This table gives the density, lattice parameter b and lattice parameter a for 6 crystals of space group Cmmm that contain carbon. The values come from calculations with PBE, done in GPAW. The mean atomic mass is not a result of the calculations. It follows from the formula.

| crystal | density (g/cm³) | b (Å) | a (Å) | mean atomic mass (u) |
|---|---|---|---|---|
| Ta5WC6 | 14.5 | 13.3939 | 4.4558 | 96.72 |
| HfTa4NbC6 | 12.9 | 13.4961 | 4.5051 | 88.94 |
| Ti2TaCrC4 | 7.8 | 8.6340 | 6.0803 | 47.09 |
| Ta3NbC4 | 12.7 | 8.9435 | 6.3365 | 85.47 |
| ZrTa2WC4 | 12.5 | 8.9892 | 6.3591 | 85.63 |
| HfTa2NbC4 | 12.3 | 9.0360 | 6.3900 | 85.17 |

- The table shows an inverse link. A higher density mostly comes with a smaller lattice parameter a.
- The tendency fails for ZrTa2WC4 and Ti2TaCrC4. Of the two, ZrTa2WC4 has the higher density, with 12.5 g/cm³ against 7.8 g/cm³. But the lattice parameter a of ZrTa2WC4 is larger: 6.3591 Å against 6.0803 Å.
- The density is almost equal for HfTa4NbC6 (12.9 g/cm³) and Ta3NbC4 (12.7 g/cm³). The lattice parameter a, however, is 4.5051 Å for HfTa4NbC6 and 6.3365 Å for Ta3NbC4.
- The lattice parameter a ranges from 4.4558 Å for Ta5WC6 to 6.3900 Å for HfTa2NbC4.

These calculations do not show whether all of these crystals can be made. Some exist only on paper.